## Calculated values of band gaps across crystals that contain indium

Using HSE06+D3(BJ) as implemented in VASP 6.6.1, we computed the band gaps of 10 crystals that contain indium. The table below summarizes these values. Before these calculations, the structures had been relaxed with PBE. The mean atomic mass listed here is fixed by the formula and is therefore not an outcome of the calculations.

\begin{tabular}{lrr}
\hline
crystal & mean atomic mass (u) & band gap (eV) \\
\hline
Al3InSb2As2 (Cmm2) & 74 & 1.12 \\
GaIn5As2N4 (Cm) & 71 & 0.00 \\
In6As3P2N (P31m) & 82 & 0.00 \\
GaIn5N6 (Cm) & 61 & 0.64 \\
AlIn2As3 (P3m1) & 80 & 0.76 \\
AlIn5As6 (P3m1) & 88 & 0.43 \\
In2H2ClF3 (Fmmm) & 41 & 1.39 \\
InCuTe2 (P3m1) & 108 & 0.00 \\
AlIn5P6 (P3m1) & 66 & 1.52 \\
AlGaIn2AsP3 (Pm) & 62 & 1.14 \\
\hline
\end{tabular}

Averaged over the 3 crystals that contain nitrogen, the band gap is 0.21 eV, compared with 0.91 eV for the remaining ones. The band gap and the mean atomic mass largely run against each other, so a larger band gap mostly comes with a lower mean atomic mass. An exception is Al3InSb2As2: its band gap is larger than that of GaIn5N6 (1.12 eV against 0.64 eV), yet its mean atomic mass is higher (74 u against 61 u).